For 6 crystals of space group Imm2, the maximum atomic spin moment and degree of spin polarisation near the Fermi level were computed at the LAK level with VASP. The table gives the results. Structures used here come from earlier relaxations with PBE. The mean atomic mass is not a result of the calculations. It follows directly from the formula.

| crystal | mean atomic mass (u) | max. spin moment of an atom (μB) | degree of spin polarisation (%) |
|---|---|---|---|
| CrWN2 | 65.96 | 2.5 | 88 |
| TiNbO4 | 34.13 | 0.5 | 93 |
| FePdPt | 119.12 | 3.4 | 53 |
| FeNiPt | 103.21 | 3.3 | 54 |
| BaSrRu2O6 | 52.31 | 1.4 | 82 |
| BaRu2PbO6 | 64.27 | 1.4 | 84 |

Crystals with a higher degree of spin polarisation near the Fermi level mostly have a smaller maximum atomic spin moment. Compare CrWN2 and BaSrRu2O6: the degree of spin polarisation near the Fermi level is 88 % for CrWN2 and 82 % for BaSrRu2O6, while the maximum atomic spin moment is 2.5 μB and 1.4 μB. Against the tendency, the maximum atomic spin moment of CrWN2 is larger. TiNbO4 reaches the highest degree of spin polarisation near the Fermi level in the table (93 %), while FePdPt has the lowest (53 %). The 3 crystals that contain oxygen have a mean degree of spin polarisation near the Fermi level of 86 %, the others one of 65 %.